## Computed elastic constant C11, bulk modulus and density for crystals that contain calcium

This table collects calculated elastic constant C11, bulk modulus and density for 12 crystals that contain calcium, obtained with PET-OMat-S in UPET.

```
crystal	structure	C11 (GPa)	bulk modulus (GPa)	density (g/cm³)
CaHfCu10	P6/mmm	174	113.73	8.2
CaHfPN	R3m	185	112.41	6.6
CaNi2	cubic Laves	138	91.88	5.7
CaCoNiAs2	I-4m2	172	82.83	6.1
CaCoNiSn2	I-4m2	89	66.35	6.4
CaGaCuP2	I-4m2	151	62.81	4.3
CaY2SnS6	P-6m2	70	56.48	3.4
CaPd	CsCl type	55	52.79	5.5
CaMg4Sc	P-6m2	64	35.34	2.0
CaMnSb2	I4/mmm	71	32.50	5.6
Ca10As5Br4Cl	R-3m	65	30.44	3.3
Ca2Hg2SbAs	P4mm	50	28.53	6.0
```

Most crystals with a higher elastic constant C11 also show a higher bulk modulus. The tendency does not hold for CaMnSb2 and CaPd. Although CaMnSb2 has a higher elastic constant C11, 71 GPa against 55 GPa, its bulk modulus of 32.50 GPa is lower than the 52.79 GPa of CaPd.